**Calculated density of states near the Fermi level and defect formation energy for gallium vacancies**

The density of states near the Fermi level and defect formation energy of 16 gallium vacancies were computed in GPAW at the PBEsol level and are listed here.

```
crystal,crystal structure,defect,DOS within 0.4 eV of the Fermi level (states/eV per atom),defect formation energy (eV)
Ga3InC3,P-6m2,"Ga vacancy (4-fold site), cell of 27 atoms",0.2,1.446
Ga2Cu,P4/mmm,"Ga vacancy, cell of 23 atoms",0.3,1.193
GaAu5,R32,"Ga vacancy, cell of 23 atoms",0.3,1.080
Ga6Bi5Sb,Pmm2,"Ga vacancy (site 2 of 4), cell of 23 atoms",0.4,1.246
YGa3,P6_3/mmc,"Ga vacancy, cell of 23 atoms",0.4,1.386
AlGa,Pm,"Ga vacancy (next to 9 Al and 3 Ga), cell of 31 atoms",0.4,0.510
Al4Ga,C2/m,"Ga vacancy, cell of 34 atoms",0.4,0.644
Al7Ga,Cmmm,"Ga vacancy, cell of 31 atoms",0.4,0.609
Ga2GeTe4,–,"Ga vacancy (site 1 of 2), sheet, cell of 27 atoms",0.4,1.485
GaMo3,Pm-3n,"Ga vacancy, cell of 31 atoms",0.5,3.705
Ti2GaC,P6_3/mmc,"Ga vacancy, cell of 31 atoms",0.5,2.901
Nb3Ga2,P4/mbm,"Ga vacancy, cell of 29 atoms",0.6,3.519
GaMo2C,P6_3/mmc,"Ga vacancy, cell of 31 atoms",0.6,2.154
Mg2GaNi3,R-3m,"Ga vacancy, cell of 23 atoms",0.7,2.748
GaRu,P4/mmm,"Ga vacancy, −1.5% biaxial strain in the (001) plane, cell of 31 atoms",0.9,3.285
GaRu3,P6_3/mmc,"Ga vacancy, cell of 23 atoms",1.3,2.628
```

The defect formation energy and the density of states near the Fermi level mostly rise together across the table. Compare the Ga vacancy in Ga3InC3 with the Ga vacancy in AlGa: the defect formation energy is 1.446 eV against 0.510 eV, while the density of states near the Fermi level is 0.2 states/eV per atom against 0.4 states/eV per atom, so the Ga vacancy in Ga3InC3 has the lower density of states near the Fermi level despite the higher defect formation energy. Likewise, the defect formation energy of the Ga vacancy in GaMo3 is higher than that of the Ga vacancy in GaRu3, 3.705 eV against 2.628 eV, yet the density of states near the Fermi level of the Ga vacancy in GaMo3 is lower, 0.5 states/eV per atom against 1.3 states/eV per atom. Of the crystals listed, 3 contain aluminium. Their mean defect formation energy is 0.588 eV, while that of the others is 2.214 eV. The defects carry no charge, and the energies assume exchange of atoms with the pure elements.